# Calculated densities of crystals that contain lanthanum

This table gives calculated densities for 11 crystals that contain lanthanum. The calculations used PBEsol and were run in VASP. As a quantity determined by the formula, the mean atomic mass is not among the calculated results.

<table>
<tr><th>crystal</th><th>structure</th><th>density (g/cm³)</th><th>mean atomic mass (u)</th></tr>
<tr><td>La2ScAlO6</td><td>P4/mmm</td><td>6.208</td><td>44.58</td></tr>
<tr><td>CaLa2CrO6</td><td>R-3</td><td>6.000</td><td>46.59</td></tr>
<tr><td>La2Nb2O9</td><td>C2/m</td><td>5.336</td><td>46.74</td></tr>
<tr><td>La2InFeO6</td><td>R-3</td><td>6.975</td><td>54.45</td></tr>
<tr><td>Ca3La</td><td>Cu3Au type</td><td>2.732</td><td>64.79</td></tr>
<tr><td>Li4La4SiGe5</td><td>Cm</td><td>5.549</td><td>69.62</td></tr>
<tr><td>LaAg</td><td>CsCl type</td><td>7.756</td><td>123.39</td></tr>
<tr><td>LaRe3Si2</td><td>P6/mmm</td><td>12.237</td><td>125.62</td></tr>
<tr><td>La4Sn3</td><td>I-43d</td><td>6.703</td><td>130.25</td></tr>
<tr><td>LaCoPb2</td><td>Cmcm</td><td>10.366</td><td>153.06</td></tr>
<tr><td>La3Pt3Bi4</td><td>I-43d</td><td>11.831</td><td>183.79</td></tr>
</table>

The highest density belongs to LaRe3Si2 (12.237 g/cm³), the lowest to Ca3La (2.732 g/cm³). There is a general tendency for the density to be higher when the mean atomic mass is higher.

The tendency does not hold for Ca3La and La2ScAlO6: Ca3La has the higher mean atomic mass of the two, 64.79 u against 44.58 u, but its density, 2.732 g/cm³, is lower than that of La2ScAlO6, 6.208 g/cm³. Despite heavier atoms, Ca3La is less dense than La2ScAlO6. Its volume per atom of 39.4 Å³, compared with 11.9 Å³ for La2ScAlO6, accounts for this, since density is mean atomic mass over volume per atom. A further exception is Li4La4SiGe5, whose mean atomic mass of 69.62 u is higher than the 54.45 u of La2InFeO6, yet whose density of 5.549 g/cm³ is lower than that of La2InFeO6 (6.975 g/cm³). Between the two, Li4La4SiGe5 has the heavier atoms yet the lower density. The reason is the space they fill: 20.8 Å³ per atom for Li4La4SiGe5 and 13.0 Å³ for La2InFeO6. The density of LaAg is 7.756 g/cm³, that of LaRe3Si2 is 12.237 g/cm³, even though their mean atomic mass is nearly identical (123.39 u and 125.62 u).